**Computed maximum atomic spin moment and density of states near the Fermi level of selected crystals that contain palladium**

This entry collects calculated values of the maximum atomic spin moment and density of states near the Fermi level for 12 crystals that contain palladium. All calculations were carried out in Quantum ESPRESSO 7.5 at the PBEsol level.

```
crystal       structure  max. spin moment of an atom (μB)  DOS within 0.2 eV of the Fermi level (states/eV per atom)
Ni2PdPt            P2/m                              0.87                                                      1.537
CoNi2Pd            P2/m                              1.87                                                      1.355
NiPd3              C2/c                              0.99                                                      1.587
NiPd3          P6_3/mmc                              0.95                                                      1.860
MnPd3        Cu3Au type                              3.85                                                      0.968
Co4Pd            I4/mmm                              1.83                                                      1.073
Co3Pd3Pt2          P4mm                              2.00                                                      0.991
Fe2Ni3Pd2Pt        Pmm2                              3.16                                                      0.777
Ni3Pd2Pt3          P4mm                              0.85                                                      1.560
VPd4Ge            P-6m2                              1.35                                                      0.961
Co3PdPt2         P4/mmm                              1.94                                                      1.137
Fe3Pd              Immm                              2.75                                                      0.782
```

With 1.860 states/eV per atom, NiPd3 (P6_3/mmc) shows the highest density of states near the Fermi level of the set, while Fe2Ni3Pd2Pt, with 0.777 states/eV per atom, shows the lowest. The density of states near the Fermi level and the maximum atomic spin moment tend to move in opposite directions: where the density of states near the Fermi level is higher, the maximum atomic spin moment is mostly smaller. One departure from this pattern concerns Co3PdPt2 and VPd4Ge. The density of states near the Fermi level of Co3PdPt2 is higher (1.137 states/eV per atom against 0.961 states/eV per atom), while its maximum atomic spin moment is larger (1.94 μB against 1.35 μB). For the subset of 6 crystals that contain nickel, the average density of states near the Fermi level amounts to 1.446 states/eV per atom, whereas the other crystals give an average of 0.985 states/eV per atom.